## Numerical experiment: maximum instantaneous d-shell moment and maximum lasting d-shell moment of crystals that contain silicon

PBEsol+DMFT calculations in w2dynamics 1.1.5 on the bands of Quantum ESPRESSO 7.5 supplied the maximum instantaneous d-shell moment and maximum lasting d-shell moment of the 11 crystals that contain silicon in the following table. The crystal structures had been relaxed beforehand with r2SCAN. The calculations assume a paramagnet at 600 K. The column of mean atomic mass derives from the formula alone, not from the calculations.

```
crystal   structure  mean atomic mass (u)  max. instantaneous moment of a d shell (μB)  max. lasting moment of a d shell (μB)
HfTiSi        P-62m                  84.8                                         1.63                                  0.083
Ru2SiGe        P2_1                  75.7                                         1.45                                  0.048
Mo2Si         P-31m                  73.3                                         1.76                                  0.072
LiCoIrSi      F-43m                  71.5                                         1.35                                  0.112
MoSiGe       P3_212                  65.6                                         1.70                                  0.059
HfTiWSi6         P2                  64.3                                         1.63                                  0.000
TaVSi2P2       P4mm                  58.3                                         1.78                                  0.108
Fe2CoSi       F-43m                  49.7                                         2.67                                  2.432
Fe8Si7Ge         R3                  44.7                                         1.64                                  0.338
Cr5AlSi4     P4/mmm                  39.9                                         2.71                                  2.042
MoSiC2       P6_3mc                  37.0                                         1.74                                  0.131
```

The maximum lasting d-shell moment and the mean atomic mass broadly run against each other: crystals whose maximum lasting d-shell moment is larger mostly have a lower mean atomic mass. HfTiSi and HfTiWSi6 do not fit the pattern. With 0.083 μB, HfTiSi has a larger maximum lasting d-shell moment than HfTiWSi6 with 0.000 μB, yet the mean atomic mass of HfTiSi (84.8 u) is higher than that of HfTiWSi6 (64.3 u).